Computed mean nearest-neighbour distance and band gap for a set of crystals that contain zinc

The table below lists the mean nearest-neighbour distance and band gap of 13 crystals that contain zinc, as calculated with PBEsol in VASP 6.6.1. The mean atomic mass in the table is not a calculated result but follows from the chemical formula.

| crystal | structure | mean nearest-neighbour distance (Å) | band gap (eV) | mean atomic mass (u) |
|---|---|---|---|---|
| Zn4SiGe2SnN8 | P1 | 1.878 | 1.66 | 42 |
| ZnInB4 | Pmmm | 2.022 | 0.00 | 37 |
| Mg2ZnCd2HgO6 | Cm | 2.023 | 0.15 | 53 |
| Mg2ZnCdO4 | P4mm | 2.095 | 0.60 | 36 |
| Zn6Be2TeSeS6 | Pm | 2.294 | 0.93 | 51 |
| MgZn4CdS6 | C2 | 2.346 | 1.99 | 49 |
| Zn4CdSeS4 | Cm | 2.349 | 1.52 | 58 |
| Zn3Cd2TeS4 | R3m | 2.402 | 0.00 | 68 |
| Mg3ZnSe2S2 | Pm | 2.413 | 2.20 | 45 |
| ZnHg3Se2S2 | Pmm2 | 2.481 | 0.00 | 111 |
| Zn2Sn2Sb3P | C2 | 2.510 | 0.00 | 96 |
| ZrZn2Cu3 | P-3m1 | 2.517 | 0.00 | 69 |
| EuZn2Ge2 | P4/nmm | 2.629 | 0.00 | 86 |

In general, the mean nearest-neighbour distance is larger where the mean atomic mass is higher. This does not hold for Mg2ZnCd2HgO6 compared with Mg3ZnSe2S2. With a higher mean atomic mass, 53 u versus 45 u, Mg2ZnCd2HgO6 nonetheless has a smaller mean nearest-neighbour distance, 2.023 Å versus 2.413 Å. The smallest mean nearest-neighbour distance was calculated for Zn4SiGe2SnN8, 1.878 Å, whereas EuZn2Ge2 reaches the largest mean nearest-neighbour distance in the set, 2.629 Å.